Crystals that contain cobalt: formation energy and minimum optical phonon frequency

The table below lists the formation energy and minimum optical phonon frequency of 9 crystals that contain cobalt, all calculated with MACE-MPA-0 in MACE 0.3.16.

<table>
<tr><th>crystal</th><th>formation energy (eV/atom)</th><th>min. optical phonon at Γ (cm⁻¹)</th></tr>
<tr><td>Co3Pd2 (R-3m)</td><td>0.094</td><td>68.97</td></tr>
<tr><td>AlCoCu (Pmmm)</td><td>0.237</td><td>−106.60</td></tr>
<tr><td>CoPd3Si2Ge2 (Pm)</td><td>−0.459</td><td>82.79</td></tr>
<tr><td>Co3Cu (Cmmm)</td><td>0.118</td><td>89.75</td></tr>
<tr><td>Co3Bi2Te2 (C2/m)</td><td>−0.028</td><td>42.60</td></tr>
<tr><td>Ti2CoPdSi4 (Pm)</td><td>−0.455</td><td>112.33</td></tr>
<tr><td>Co2Ir2Ru (I4/mmm)</td><td>0.034</td><td>97.65</td></tr>
<tr><td>Co5Re3 (Pmm2)</td><td>0.099</td><td>64.55</td></tr>
<tr><td>Co2CuP2I2 (F-43m)</td><td>−0.045</td><td>−121.00</td></tr>
</table>

Minimum optical phonon frequency and formation energy don't seem to be connected in any obvious way here.

Keep in mind that a negative value among these phonon frequencies marks an imaginary frequency. When one shows up, the structure is not stable in this form. Keep in mind that calculations like these do not tell you whether all of these crystals can be made. Some of them exist only on paper.